What follows is a table of 10 crystals of three elements. The effective electron mass, effective hole mass and mean nearest-neighbour distance in it were calculated at the WC level with SIESTA 5.4.2.

| crystal | electron mass (mₑ) | hole mass (mₑ) | mean nearest-neighbour distance (Å) |
|---|---|---|---|
| KCu3O2 (R-3m) | 1.37 | 3.6 | 1.9457 |
| Sc4In3N7 (R-3m) | 0.69 | 0.4 | 2.2628 |
| Ag3PO3 (R3c) | 0.54 | 0.6 | 1.9306 |
| KTlO (C2/m) | 0.38 | 1.5 | 2.4722 |
| Mg3CdS4 (Cm) | 0.22 | 0.6 | 2.4756 |
| GaInS3 (Cc) | 0.20 | 0.6 | 2.3093 |
| HfCdN2 (I4_1/amd) | 0.20 | 0.6 | 2.2081 |
| CuAg3I4 (P-43m) | 0.16 | 0.4 | 2.6620 |
| Zn3CdTe4 (Cm) | 0.08 | 0.2 | 2.6691 |
| AlInAs2 (I-42d) | 0.05 | 0.2 | 2.5127 |

Looking down the columns, crystals with a larger mean nearest-neighbour distance usually show a smaller effective electron mass. For KTlO and HfCdN2, the mean nearest-neighbour distance is 2.4722 Å and 2.2081 Å, and the effective electron mass is 0.38 mₑ and 0.20 mₑ. Here the crystal with the larger mean nearest-neighbour distance has the larger effective electron mass, against the tendency.

Of all the entries, Ag3PO3 has the smallest mean nearest-neighbour distance (1.9306 Å), while Zn3CdTe4 has the largest (2.6691 Å). The mean nearest-neighbour distance hardly separates KCu3O2 (1.9457 Å) from Ag3PO3 (1.9306 Å), but the effective electron mass does: 1.37 mₑ for the first and 0.54 mₑ for the second.